**Computed volume per atom, Young's modulus and bulk modulus for a set of crystals of three elements**

This table lists 12 crystals of three elements together with their volume per atom, Young's modulus and bulk modulus, each computed with PET-OMat-S as implemented in UPET 0.3.1.

```
crystal	structure	volume per atom (Å³)	Young's modulus (GPa)	bulk modulus (GPa)
In4AsP3	Cm	27.2	75	54.53
Ge2Sn3C	I-4m2	25.0	80	57.93
SiGe3C	R3m	18.3	129	81.34
MnWF6	R-3	16.7	31	12.39
Lu2Ru3Si5	Ibam	16.0	208	160.91
FeRuSi4	Pmma	13.6	234	170.18
VMoSi4	Cmmm	13.3	331	184.37
Mn4Ni7Pt5	Cmm2	12.9	227	167.20
CoNi9Pt2	P4/mmm	11.7	236	203.48
MnFe2Ni3	Pmmm	11.4	154	97.00
MnAs2O6	P-31m	11.0	168	130.46
MnCo8Ni	P3m1	10.8	236	131.99
```

A higher bulk modulus is, for the most part, accompanied by a higher Young's modulus. Comparing Mn4Ni7Pt5 with MnCo8Ni illustrates a departure from the trend. With a bulk modulus of 167.20 GPa against 131.99 GPa, Mn4Ni7Pt5 might be expected to follow the pattern, yet its Young's modulus of 227 GPa is lower than the 236 GPa found for MnCo8Ni. The bulk modulus is highest for CoNi9Pt2, at 203.48 GPa, and lowest for MnWF6, at 12.39 GPa.